Calculated transverse speed of sound and elastic constant C33 of crystals of space group P-3m1

The following values of transverse speed of sound and elastic constant C33 were obtained from GFN1-xTB calculations in tblite 0.8.0 for 7 crystals of space group P-3m1.

| crystal | transverse speed of sound (km/s) | C33 (GPa) |
|---|---|---|
| SiSn5 | 1.699 | 100 |
| GeSn | 1.521 | 112 |
| SiSn | 1.836 | 119 |
| Al3AsP2 | 3.343 | 126 |
| SiGe | 3.223 | 154 |
| Ti3CN2 | 4.572 | 403 |
| SiC5 | 9.055 | 894 |

The transverse speed of sound broadly follows the elastic constant C33: where the elastic constant C33 is higher, the transverse speed of sound is mostly higher too. An exception is found in GeSn and SiSn5: although the elastic constant C33 of GeSn is higher (112 GPa against 100 GPa), its transverse speed of sound is lower than that of SiSn5 (1.521 km/s against 1.699 km/s). Of all crystals listed, SiC5 has the highest transverse speed of sound (9.055 km/s), while GeSn has the lowest (1.521 km/s).